The table below lists the formation energy, volume per atom and density of 16 crystals that contain germanium, as they were calculated with PBEsol in VASP.

| crystal | formation energy (eV/atom) | volume per atom (Å³) | density (g/cm³) |
|---|---|---|---|
| Pt3IrGe4 (Pm) | -0.487 | 15.900 | 13.942 |
| MoGe (P2_13) | -0.176 | 15.121 | 9.256 |
| V3Ge (Cu3Au type) | -0.249 | 13.143 | 7.121 |
| Ti3Pt3Si2Ge (P-6) | -0.965 | 14.841 | 10.663 |
| GeSnPb6 (P-42m) | 0.287 | 37.875 | 7.862 |
| ZnGeN2 (P3m1) | -0.140 | 11.519 | 5.984 |
| Ge3Sn3P2N6 (P-6) | 0.190 | 17.389 | 4.911 |
| Cr2AlGe (P6_3/mmc) | 0.149 | 12.973 | 6.515 |
| Ni6SiGe2 (P-6) | -0.444 | 11.271 | 8.602 |
| Co2Ag2SiGe3 (Pm) | -0.104 | 14.814 | 8.121 |
| Si6GeSnC6 (R3m) | 0.137 | 12.185 | 4.204 |
| Zn3Ni3Ge2 (Pm) | -0.158 | 12.486 | 8.602 |
| Ni2Ir5Si2Ge2 (P3m1) | -0.270 | 13.762 | 14.039 |
| SiGe3O8 (P-4m2) | -1.894 | 19.845 | 2.608 |
| Ni4Pd3SiGe4 (I4mm) | -0.362 | 13.535 | 8.922 |
| GeSn3Se4 (R3m) | -0.378 | 25.558 | 6.048 |

The values of the volume per atom spanned the range between Ni6SiGe2, with 11.271 Å³, and GeSnPb6, with 37.875 Å³. Across these crystals, the formation energy did not follow the volume per atom in any recognisable way.